Here are 13 films with (100) faces. For each I give the mean nearest-neighbour distance and surface energy as I calculated them at the r2SCAN+rVV10 level with the unnamed plane-wave code.

| crystal | crystal structure | film | mean nearest-neighbour distance (Å) | surface energy (J/m²) |
|---|---|---|---|---|
| V8N(100) | P4_2/mnm | 12.9 Å | 2.1956 | 3.218 |
| IrO2(100) | rutile | 9.1 Å | 1.9425 | 2.682 |
| Ca2PtO4(100) | Pbam | 8.6 Å | 2.0840 | 2.229 |
| Ti2BC(100) | P2_1/m | 13.1 Å | 2.0112 | 1.979 |
| KLaTi2O6(100) | I-42m | 8.2 Å | 1.9964 | 1.326 |
| LaZnPO(100) | P4/nmm | 10.0 Å | 2.3437 | 1.185 |
| WO3(100) | P4/ncc | 5.2 Å | 1.7540 | 1.066 |
| BaSrCa2Sb2O(100) | I4mm | 9.6 Å | 2.7353 | 1.006 |
| Sr3SiO(100) | Pnma | 3.5 Å | 2.5711 | 0.818 |
| Bi2SO2(100) | Pnnm | 7.6 Å | 2.2727 | 0.736 |
| Pb7SeS6(100) | C2/m | 8.6 Å | 2.7244 | 0.573 |
| Na3LiAgBr2Cl3(100) | Imm2 | 7.9 Å | 2.6159 | 0.423 |
| InTlS2(100) | I4/mcm | 15.5 Å | 2.6856 | 0.349 |

There is a loose tendency for crystals with a higher surface energy to have a smaller mean nearest-neighbour distance. I'd point out V8N(100) and WO3(100) as a counterexample. V8N(100) has a surface energy of 3.218 J/m² and WO3(100) one of 1.066 J/m², while their mean nearest-neighbour distances are 2.1956 Å and 1.7540 Å, so the mean nearest-neighbour distance of V8N(100) is larger.

If I take only the 3 crystals that contain sulfur, the surface energy averages 0.553 J/m². The others average 1.593 J/m². The spread in surface energy is set by V8N(100), at 3.218 J/m², and InTlS2(100), at 0.349 J/m².